The table below lists the maximum atomic spin moment, band gap and density of 8 crystals of space group P6_3/mmc that contain manganese, all calculated with r2SCAN in VASP.

```
crystal   max. spin moment of an atom (μB)  band gap (eV)  density (g/cm³)
ThMn2                                3.609            0.0             9.29
Nb2MnCo3                             2.806            0.0             8.72
MnCoGe                               3.608            0.0             8.11
MnPbO3                               2.814            1.0             8.07
BaMnO3                               2.810            1.2             5.81
SrMnO3                               2.800            1.1             5.08
CsMnI3                               4.460            2.8             4.57
CaMnO3                               2.751            1.3             4.29
```

The density and the band gap broadly run against each other here: where the first is higher, the second is usually smaller. The trend breaks for BaMnO3 relative to SrMnO3, where a higher density (5.81 g/cm³ rather than 5.08 g/cm³) comes with a band gap that is larger, namely 1.2 eV rather than 1.1 eV.